We computed the band gap, surface energy and ionisation energy of 12 films that contain scandium with r2SCAN+D3(BJ)-ATM in the unnamed plane-wave code. The values are listed below.

| crystal | crystal structure | film | band gap (eV) | surface energy (J/m²) | ionisation energy (eV) |
|---|---|---|---|---|---|
| Sc6TeO12(10-11) | R-3 | 11.8 Å | 3.525 | 1.74 | 6.43 |
| ScVO4(001) | I4_1/a | 5.3 Å | 3.334 | 0.81 | 8.18 |
| Sc2TaNbO8(010) | Cmmm | 10.4 Å | 2.483 | 0.79 | 7.33 |
| CuScO2(11-20) | R-3m | 4.8 Å | 2.321 | 1.46 | 4.07 |
| ScAlN2(110) | P4/mmm | 10.7 Å | 1.732 | 1.32 | 3.74 |
| YScInN3(010) | Imm2 | 7.1 Å | 1.590 | 1.27 | 3.93 |
| Sc3AlN4(11-20) | R-3m | 6.2 Å | 1.494 | 2.87 | 3.80 |
| Sc3InN4(110) | P4/mmm | 9.1 Å | 1.428 | 1.41 | 4.03 |
| YSc2N3(001) | Cmcm | 4.7 Å | 1.044 | 1.29 | 3.18 |
| ScN(001) | rock salt | 11.3 Å | 0.371 | 1.58 | 3.66 |
| Y2ScInN4(010) | C2/m | 5.0 Å | 0.292 | 2.68 | 3.34 |
| ScInN2(110) | P4/mmm | 6.9 Å | 0.148 | 1.31 | 3.81 |

The largest band gap in the table belongs to Sc6TeO12(10-11), with 3.525 eV, and the smallest band gap to ScInN2(110), with 0.148 eV. In most cases, a larger band gap goes together with a higher ionisation energy. The trend does not hold for ScAlN2(110) and Sc3InN4(110). Although ScAlN2(110) has the larger band gap of the two (1.732 eV against 1.428 eV), its ionisation energy is lower than that of Sc3InN4(110) (3.74 eV against 4.03 eV). For the 4 crystals that contain oxygen, the mean band gap comes to 2.916 eV. The other crystals give a mean of 1.012 eV.